Crystals that contain gallium, calculated band gap and mean nearest-neighbour distance

The table lists the band gap and mean nearest-neighbour distance of 6 crystals that contain gallium, calculated with revPBE in SIESTA.

```
crystal,structure,band gap (eV),mean nearest-neighbour distance (Å)
Sc3GaN4,P-43m,1.96,2.08
Ga3InO6,R3,1.59,2.00
GaRu,CsCl type,0.00,2.64
LuGaSn,Imma,0.00,2.92
Ga6AsP5,P3m1,0.94,2.42
ScGaO3,R32,3.50,2.03
```

The largest mean nearest-neighbour distance in the table belongs to LuGaSn (2.92 Å), the smallest to Ga3InO6 (2.00 Å). On the whole, as band gap rises, mean nearest-neighbour distance falls, with some departures. Sc3GaN4 and Ga3InO6 do not fit. The band gap is larger for Sc3GaN4 (1.96 eV against 1.59 eV), while the mean nearest-neighbour distance of Sc3GaN4 is larger (2.08 Å against 2.00 Å).